We consider 19 crystals of space group I-4 that contain sulfur. Their minimum direct gap, density and mean nearest-neighbour distance were calculated with VASP 6.6.1 at the r2SCAN level and are listed below. The mean atomic mass is not a result of the calculations. It follows directly from the chemical formula.

| crystal | minimum direct gap (eV) | density (g/cm³) | mean atomic mass (u) | mean nearest-neighbour distance (Å) |
|---|---|---|---|---|
| In2CdS4 | 2.0 | 4.3 | 67.2 | 2.49 |
| Li2GaInS4 | 3.1 | 3.2 | 40.8 | 2.34 |
| ZnCu2SiS4 | 2.1 | 4.0 | 43.6 | 2.21 |
| MgCu2SnS4 | 0.7 | 4.0 | 49.8 | 2.34 |
| ZrCuAgHgS4 | 0.9 | 5.4 | 73.9 | 2.38 |
| ZnAg2SnS4 | 1.0 | 4.8 | 66.0 | 2.40 |
| TiSnS4 | 1.6 | 3.0 | 49.1 | 2.30 |
| HfSnS4 | 2.1 | 4.0 | 70.9 | 2.40 |
| ZnCu2GeS4 | 1.0 | 4.4 | 49.2 | 2.27 |
| InPS4 | 3.0 | 3.1 | 45.7 | 2.12 |
| GaAsS4 | 2.5 | 3.1 | 45.5 | 2.20 |
| HfZnCu2S4 | 1.8 | 5.3 | 62.4 | 2.32 |
| Ga4SeC2S | 1.8 | 5.2 | 51.7 | 2.11 |
| Al2CdS4 | 3.5 | 3.1 | 42.1 | 2.30 |
| Al2CuAuS4 | 1.7 | 4.7 | 55.3 | 2.30 |
| Sc2CdS4 | 3.1 | 2.9 | 47.2 | 2.46 |
| MgZn4S5 | 3.0 | 3.7 | 44.6 | 2.35 |
| AlGaAg2S4 | 2.0 | 4.3 | 55.1 | 2.34 |
| BPS4 | 2.9 | 2.5 | 28.3 | 1.95 |

On the whole, the crystals with the higher density are those with the smaller minimum direct gap. ZnCu2SiS4 and TiSnS4 form an exception: with density values of 4.0 g/cm³ and 3.0 g/cm³, the minimum direct gap of ZnCu2SiS4 (2.1 eV) is larger than that of TiSnS4 (1.6 eV). Al2CdS4 shows the largest minimum direct gap in the table (3.5 eV), while the smallest belongs to MgCu2SnS4 (0.7 eV). For the 6 crystals that contain copper, the minimum direct gap averages 1.4 eV, against 2.4 eV for the other crystals.